For 13 crystals of space group R3 that contain phosphorus, the maximum zone-centre phonon frequency without LO shift and elastic constant C12 were calculated with MACE-MPA-0 using MACE 0.3.16, and the results are gathered in the following table.

```
crystal     max. phonon at Γ, no LO shift (cm⁻¹)  C12 (GPa)
FeNi2PO6                                     732     147.00
Pt4SbP7                                      438     117.85
Li2BiPO6                                     657      93.01
Ni4P3S5                                      383      62.15
Ga5InAs4P2                                   318      50.26
GaIn6P7                                      325      49.65
InSnPS6                                      367      49.19
SnSbPS6                                      359      45.60
In6SbAs4P                                    291      42.74
In8AsP7                                      294      35.98
RbNiP3O9                                    1173      33.13
CsNiP3O9                                    1190      32.89
Pt3PO4F3                                     941      15.49
```

Of all the crystals listed, FeNi2PO6 shows the highest elastic constant C12 (147.00 GPa), while the lowest elastic constant C12 belongs to Pt3PO4F3 (15.49 GPa). In this table, the elastic constant C12 and the maximum zone-centre phonon frequency without LO shift do not appear to be related in any clear way.